Below are the lattice parameter a and elastic constant C12 of 11 crystals with the fluorite structure. They were calculated, not measured. The method was r2SCAN, and the program was VASP.

| crystal | a (Å) | C12 (GPa) |
|---|---|---|
| SrI2 | 8.044 | 9 |
| SrBr2 | 7.409 | 15 |
| SrCl2 | 6.993 | 19 |
| GeSn2 | 6.918 | 47 |
| AgSn2 | 6.724 | 56 |
| PtSn2 | 6.476 | 84 |
| IrSn2 | 6.374 | 104 |
| ZrS2 | 6.255 | 48 |
| NiGe2 | 5.681 | 101 |
| SnO2 | 5.075 | 62 |
| TiO2 | 4.801 | 86 |

Crystals with a larger lattice parameter a mostly have a lower elastic constant C12. An exception appears with IrSn2 and SnO2. With 6.374 Å, IrSn2 has the larger lattice parameter a, while SnO2 has 5.075 Å. The elastic constant C12 of IrSn2, 104 GPa, is higher than the 62 GPa of SnO2. The tendency also fails for PtSn2 relative to ZrS2. Here PtSn2 is the crystal with the larger lattice parameter a, 6.476 Å as opposed to 6.255 Å. Its elastic constant C12, however, is higher than that of ZrS2, with 84 GPa as opposed to 48 GPa. No crystal in the table exceeds the elastic constant C12 of IrSn2, which is 104 GPa. None falls below that of SrI2, which is 9 GPa.